Below are 14 point defects in crystals that contain fluorine. Their gap between filled and empty levels and maximum atomic spin moment were calculated using HSE06@PBE as implemented in GPAW. The geometries used here come from an earlier relaxation with PBE.

```
crystal	crystal structure	defect	gap between filled and empty levels (eV)	max. spin moment of an atom (μB)
LiF	I4/mmm	Hg-doped, +0.5% biaxial strain in the (001) plane, cell of 32 atoms	1.2	0.4
Ca3PbF8	Cmmm	S-doped, cell of 24 atoms	1.5	0.3
NaSb3F10	P6_3	Pb-doped, cell of 28 atoms	1.6	0.3
LuF3	P-3c1	F vacancy (next to 9 F and 3 Lu), cell of 23 atoms	1.7	0.1
NaBiCl2F2	P4mm	S-doped, cell of 24 atoms	1.7	0.4
KNaBr2F8	I422	Br interstitial, cell of 25 atoms	1.7	0.3
Rb2SnF6	P-3	F vacancy, cell of 26 atoms	1.8	0.3
BaIF	P4/nmm	S-doped, cell of 24 atoms	1.8	0.4
Cs2NaYF6	Fm-3m	8.33% S	1.9	0.4
KBe2BO3F2	R32	Ge-doped, cell of 36 atoms	2.3	0.2
CsHgF3	P4/mmm	H interstitial, +2% biaxial strain in the (001) plane, cell of 31 atoms	2.4	0.2
BeF2	P3_121	F vacancy, cell of 26 atoms	2.8	0.1
MgF2	Imma	F interstitial, cell of 25 atoms	3.3	0.4
BaMgCl2F2	Cm	O-doped, cell of 24 atoms	3.6	0.4
```

Of these crystals, O-doped BaMgCl2F2 has the largest gap between filled and empty levels, at 3.6 eV, whilst Hg-doped LiF has the smallest gap between filled and empty levels, at 1.2 eV. Knowing the gap between filled and empty levels of a crystal here says little about its maximum atomic spin moment.